For 11 crystals that contain oxygen, the band gap and volume per atom given below were calculated with r2SCAN using VASP.

\begin{tabular}{lrrr}
\hline
crystal & structure & band gap (eV) & volume per atom (Å³) \\
\hline
SrO & CsCl type & 3.2 & 15.048 \\
HfTiO & P2/c & 0.0 & 13.743 \\
NaLiO2 & P4/mmm & 0.0 & 10.780 \\
CeTeO & half-Heusler & 0.8 & 25.104 \\
Hg2O & Pn-3m & 0.0 & 23.327 \\
ZrHfO4 & P2\_12\_12 & 4.9 & 12.299 \\
CeHfO4 & P4/mmm & 2.1 & 11.960 \\
BaSr2Nb3O9 & P-3m1 & 0.0 & 13.375 \\
LuMgNO & P4/mmm & 1.3 & 11.923 \\
Sr2Ti2O5 & P4/mmm & 0.0 & 13.086 \\
La2YCu3O6 & C2/m & 2.8 & 17.125 \\
\hline
\end{tabular}

Of all entries, the largest volume per atom belongs to CeTeO (25.104 Å³) and the smallest volume per atom to NaLiO2 (10.780 Å³). The band gap does not follow the volume per atom in any evident manner here.